This page collects the minimum direct gap and effective electron mass of 9 crystals of space group P4/mmm, as calculated with r2SCAN+rVV10 in VASP. The geometries used here come from an earlier relaxation with PBEsol.

```
crystal     minimum direct gap (eV)  electron mass (mₑ)
InTlI2                         1.69               0.273
Sr2HfPbO6                      1.74               0.236
Tl2IBr                         1.80               0.318
TaInGe2O6                      1.93               0.283
BaSn3Pb2O9                     2.39               0.251
BaSr2Ti3O9                     2.55               0.604
LuAl2BiO6                      3.27               0.353
BaSr2Zr3O9                     4.12               0.507
BaSr2Hf3O9                     4.56               0.480
```

On the whole, crystals with a larger minimum direct gap also have a larger effective electron mass, though the trend is not strict. One exception is BaSn3Pb2O9 against Tl2IBr: BaSn3Pb2O9 has the larger minimum direct gap (2.39 eV against 1.80 eV), yet its effective electron mass is smaller, at 0.251 mₑ compared with 0.318 mₑ. The minimum direct gap is largest for BaSr2Hf3O9 and smallest for InTlI2, at 4.56 eV and 1.69 eV respectively. Taking only the 4 crystals that contain barium, the mean minimum direct gap is 3.40 eV. For the others it is 2.09 eV.